**Worked example with crystals that contain aluminium: density of states near the Fermi level and Fermi velocity**

In this example, FLEUR MaX-R8.1 and PBE were used to calculate the density of states near the Fermi level and Fermi velocity for 15 crystals that contain aluminium, and the results are collected in the table below. One detail to keep in mind is that the crystal structures were relaxed with LDA before these calculations were made. The mean atomic mass in the table is not a calculated result. It follows directly from the chemical formula.

| crystal | structure | mean atomic mass (u) | DOS within 0.2 eV of the Fermi level (states/eV per atom) | mean Fermi velocity (×10⁵ m/s) |
|---|---|---|---|---|
| AlCuPt2 | P4/mmm | 120.17 | 0.2 | 6.0 |
| Ce3Al | Cu3Au type | 111.84 | 3.0 | 1.4 |
| AlRu | CsCl type | 64.03 | 0.8 | 5.7 |
| AlCo2Mo | Heusler | 60.20 | 0.9 | 2.5 |
| Al2Ru | antifluorite | 51.68 | 0.4 | 7.8 |
| AlCu | WC type | 45.26 | 0.2 | 8.2 |
| Al2CoCu | P4/mmm | 44.11 | 0.5 | 4.5 |
| AlCo | CsCl type | 42.96 | 0.4 | 3.4 |
| AlNi | CsCl type | 42.84 | 0.4 | 7.5 |
| AlNi | R-3m | 42.84 | 0.4 | 6.6 |
| MnAl2Ni | P4/mmm | 41.90 | 0.4 | 4.7 |
| MnCrAl2 | Heusler | 40.22 | 0.5 | 3.8 |
| Li2AlAg | Heusler | 37.18 | 0.3 | 10.7 |
| TiAl3 | I4/mmm | 32.20 | 0.4 | 4.7 |
| BeAl | WC type | 18.00 | 0.4 | 11.5 |

Among these crystals, BeAl has the highest Fermi velocity (11.5 ×10⁵ m/s). The lowest value, 1.4 ×10⁵ m/s, is found for Ce3Al. One trend stands out: when the Fermi velocity is higher, the density of states near the Fermi level is in most cases lower. Looking closely, BeAl and AlCuPt2 do not fit the pattern. The Fermi velocity is 11.5 ×10⁵ m/s for BeAl and 6.0 ×10⁵ m/s for AlCuPt2, while the density of states near the Fermi level is 0.4 states/eV per atom for BeAl and 0.2 states/eV per atom for AlCuPt2, so the density of states near the Fermi level of BeAl is higher. A second exception appears when we compare AlRu with AlCo. Of the two, AlRu has the higher Fermi velocity (5.7 ×10⁵ m/s against 3.4 ×10⁵ m/s), yet its density of states near the Fermi level is higher than that of AlCo (0.8 states/eV per atom against 0.4 states/eV per atom). On average, the Fermi velocity is 3.5 ×10⁵ m/s for the 3 crystals that contain cobalt and 6.5 ×10⁵ m/s for the remaining ones.